Calculated elastic constant C12, elastic constant C33, elastic constant C11 and formation energy (method PBEsol, code VASP) are tabulated for 13 crystals that contain selenium.

| crystal | C12 (GPa) | C33 (GPa) | C11 (GPa) | formation energy (eV/atom) |
|---|---|---|---|---|
| MgSnSeC (R3m) | 45.2 | 87.29 | 91.8 | 0.3997 |
| TlAgSe2 (I-42d) | 45.3 | 59.76 | 58.6 | −0.1493 |
| AlHgSbSe (R3m) | 34.2 | 95.73 | 81.1 | −0.2385 |
| MnSe (NiAs type) | 32.2 | 76.88 | 84.6 | −0.2815 |
| GaIn2Te2Se (P3m1) | 37.0 | 67.35 | 77.7 | −0.3008 |
| GaAuSiSe4 (I-4) | 22.3 | 59.60 | 58.2 | −0.3516 |
| BeCd5Te4Se2 (P3m1) | 36.3 | 87.20 | 64.8 | −0.3819 |
| In2HgSe4 (I-4) | 21.8 | 42.65 | 39.8 | −0.4348 |
| Sn2SeS (R-3m) | 30.2 | 82.69 | 100.7 | −0.4500 |
| ZnSe (P6_3mc) | 49.9 | 120.13 | 106.8 | −0.6639 |
| Zn4SeS3 (P3m1) | 58.8 | 140.13 | 123.7 | −0.7672 |
| KGaSe2 (I-42d) | 23.4 | 22.26 | 63.3 | −0.8984 |
| BaLi4Se2I2 (P4/mmm) | 22.1 | 31.02 | 45.0 | −1.3767 |

Zn4SeS3 marks the upper end of the elastic constant C33 range with 140.13 GPa, and KGaSe2 the lower end with 22.26 GPa. Where the elastic constant C11 is higher, the elastic constant C33 is usually higher too. The trend does not hold for Sn2SeS compared with AlHgSbSe. With an elastic constant C11 of 100.7 GPa against 81.1 GPa, Sn2SeS still has the lower elastic constant C33, 82.69 GPa against 95.73 GPa.